**Crystals of space group C2/c: net spin moments per atom**

The values of net spin moments per atom in the table come from r2SCAN calculations in VASP 6.6.1 on 8 crystals of space group C2/c. The structures come from a prior relaxation with PBE+U. The column for mean atomic mass follows directly from each formula and involves no calculation of the crystal.

| crystal | net moment per atom (μB) | mean atomic mass (u) |
|---|---|---|
| Ca3MnGe2O8 | 0.356 | 32.0 |
| Ca3NiBiO6 | 0.093 | 44.0 |
| NaCaMnF6 | 0.445 | 25.8 |
| FeRuO2F2 | 0.000 | 37.8 |
| Mn2S3O8 | 0.000 | 25.7 |
| SrMn4O7 | 1.332 | 34.9 |
| Rb2ZnNi2O4 | 0.000 | 46.4 |
| Mn2SO4F2 | 0.000 | 27.1 |

The mean net spin moment per atom reaches 0.427 μB among the 5 crystals that contain manganese and 0.031 μB among the rest. In this table, the net spin moment per atom and the mean atomic mass show no clear relation.